Here we look at 15 crystals of space group I4/mmm that contain oxygen. For each of them the table gives the shear modulus, elastic constant C11 and elastic constant C33, calculated with PBE in the unnamed plane-wave code.

```
crystal	shear modulus (GPa)	C11 (GPa)	C33 (GPa)
Zr3NbO8	99.35	493.65	495.76
K2NiO2	14.59	40.04	76.62
TaNbAl2Pb4O12	99.15	314.49	261.81
Rb2NiO2	11.61	34.33	59.98
Ba3Zr2O7	65.52	236.35	204.97
Ba3Sn2O7	61.66	198.46	195.16
Sc2SeO2	27.80	224.61	171.36
Ba4TaNbAl2O12	102.29	320.14	210.60
Sr4Hf3O10	82.56	293.77	265.29
BaO2	34.75	126.54	107.43
Sr4TaNbAl2O12	107.98	326.26	259.75
Bi2SeO2	23.67	148.25	113.76
VO2	10.57	80.68	124.05
LiAgO	23.56	103.51	87.54
LiAuO	23.34	112.32	80.64
```

The shear modulus of Sr4TaNbAl2O12, 107.98 GPa, is the highest in the table, while that of VO2, 10.57 GPa, is the lowest. Crystals with a higher elastic constant C11 tend to have a higher shear modulus as well. We should not read too much into this tendency. For Zr3NbO8 the elastic constant C11 is 493.65 GPa and for Ba4TaNbAl2O12 it is 320.14 GPa, so Zr3NbO8 has the higher elastic constant C11. Its shear modulus, however, is lower, at 99.35 GPa against 102.29 GPa. The 4 crystals that contain niobium have a mean shear modulus of 102.19 GPa, while the others average 34.51 GPa.